# Crystals that contain aluminium: maximum atomic spin moment, volume per atom and formation energy

Calculations with PBE+U in VASP give the maximum atomic spin moment, volume per atom and formation energy of the 19 crystals that contain aluminium shown in the table. The mean atomic mass is not a result of the calculations. It follows directly from the chemical formula.

| crystal | max. spin moment of an atom (μB) | volume per atom (Å³) | formation energy (eV/atom) | mean atomic mass (u) |
|---|---|---|---|---|
| Li4AlCo3O8 (R-3m) | 0.00 | 8.2 | −2.105 | 22.5 |
| Li4AlNi3O8 (R-3m) | 1.42 | 8.6 | −1.894 | 22.4 |
| Al3FeO6 (Pc) | 4.28 | 9.2 | −2.975 | 23.3 |
| AlGaCo2O5 (P6_3/mmc) | 2.69 | 11.0 | −2.044 | 32.7 |
| Gd3Al5SnO14 (P321) | 6.84 | 12.3 | −3.406 | 41.3 |
| Ca2AlFeO5 (Ima2) | 4.21 | 12.3 | −2.958 | 27.0 |
| Sr2MnAlO5 (Ima2) | 3.85 | 13.2 | −2.898 | 37.5 |
| Ca2Al3NiO8 (P2_1) | 2.11 | 13.4 | −2.962 | 24.8 |
| Sr2AlNiO5 (Ima2) | 1.60 | 13.4 | −2.676 | 37.9 |
| V2Al2Bi2O9 (Pbam) | 1.85 | 13.6 | −2.551 | 47.9 |
| GdAl4Ga4Ni4 (I4/mmm) | 6.92 | 14.6 | −0.494 | 59.9 |
| SrAlFeO4 (C2) | 4.15 | 14.9 | −2.792 | 33.5 |
| V2AlF9 (Cmcm) | 1.89 | 14.9 | −3.441 | 25.0 |
| EuAl9Co2 (P6/mmm) | 6.74 | 17.5 | −0.409 | 42.7 |
| GdAl3Ni (Pnma) | 6.95 | 17.8 | −0.577 | 59.4 |
| GdAl3Pt2 (P6/mmm) | 6.92 | 18.1 | −1.007 | 104.7 |
| Eu4HfAl15 (R-3m) | 6.67 | 20.1 | −0.181 | 59.6 |
| Gd2Al5Ga2Ag (P4mm) | 6.94 | 20.3 | −0.310 | 69.7 |
| Gd2Mg2Al (Fdd2) | 7.14 | 26.4 | −0.106 | 78.0 |

Of all entries, Gd2Mg2Al has the largest maximum atomic spin moment (7.14 μB) and Li4AlCo3O8 the smallest (0.00 μB). In general, the higher the mean atomic mass, the larger the maximum atomic spin moment, although the trend is not strict. The trend does not hold for every pair. Sr2AlNiO5 has the higher mean atomic mass (37.9 u against 23.3 u), yet its maximum atomic spin moment is smaller than that of Al3FeO6 (1.60 μB against 4.28 μB).